For this exercise we take 6 crystals that contain gallium and tabulate their minimum direct gaps, values that were calculated with LAK using VASP. The crystal structures used here had been relaxed beforehand with another method, rev-vdW-DF2. The mean atomic mass is simply obtained from the formula of each crystal, not from the calculations.

```
crystal      structure  mean atomic mass (u)  minimum direct gap (eV)
GaGe2SbS5         P3m1                 55.23                     0.81
LiGaO2            P4mm                 27.17                     1.23
GaB3As2N2         Pmm2                 35.00                     1.32
GaN           P6_3/mmc                 41.87                     2.08
Al3Ga5N8          Pmm2                 33.85                     2.30
GaN        zinc blende                 41.87                     2.45
```

If we compare the mean atomic mass with the minimum direct gap, no clear pattern emerges from these crystals. The minimum direct gap ranges from 0.81 eV for GaGe2SbS5 up to 2.45 eV for GaN (zinc blende).